Calculations with revPBE in SIESTA 5.4.2 give the minimum optical phonon frequency, lattice parameter a and maximum zone-centre phonon frequency without LO shift for the 8 crystals of the Cu3Au type in the table below.

| crystal | min. optical phonon at Γ (cm⁻¹) | a (Å) | max. phonon at Γ, no LO shift (cm⁻¹) |
|---|---|---|---|
| LuMg3 | 147.54 | 4.642 | 217.26 |
| ZrIr3 | 136.53 | 3.989 | 202.45 |
| NbIr3 | 131.58 | 3.933 | 161.61 |
| HfIr3 | 131.58 | 3.981 | 174.42 |
| LiPd3 | 128.93 | 3.912 | 362.26 |
| MgPd3 | 121.43 | 4.002 | 257.92 |
| AuPd3 | 109.00 | 4.027 | 178.60 |
| Pd3Sn | 96.62 | 4.077 | 180.97 |

In this table, the minimum optical phonon frequency and the lattice parameter a show no clear relation to each other. The lattice parameter a ranges from 3.912 Å for LiPd3 up to 4.642 Å for LuMg3.